Crystals that contain nitrogen: effective hole masses

The table lists effective hole masses for 7 crystals that contain nitrogen, calculated with GLLB-SC in GPAW. Structures used here come from an earlier relaxation with PBE. The column for mean atomic mass is computed from the formula alone.

| crystal | structure | hole mass (mₑ) | mean atomic mass (u) |
|---|---|---|---|
| AlIn2N3 | Cmc2_1 | 0.43 | 49.8 |
| ZnGeN2 | Pna2_1 | 0.46 | 41.5 |
| Zn2SiGeN4 | Pc | 0.69 | 35.9 |
| Si3Ge3N8 | R-3m | 0.81 | 29.6 |
| Al2GaN3 | P3m1 | 0.75 | 27.6 |
| Sc2AlN3 | P-3m1 | 0.53 | 26.5 |
| Mg2SiGeN4 | Pc | 1.89 | 25.7 |

- The largest effective hole mass in the table belongs to Mg2SiGeN4 (1.89 mₑ), the smallest to AlIn2N3 (0.43 mₑ).
- Where the mean atomic mass is higher, the effective hole mass is usually smaller.
- The tendency does not hold for Si3Ge3N8 compared with Sc2AlN3. With mean atomic mass values of 29.6 u and 26.5 u, their effective hole masses are 0.81 mₑ and 0.53 mₑ, so the effective hole mass of Si3Ge3N8 is larger.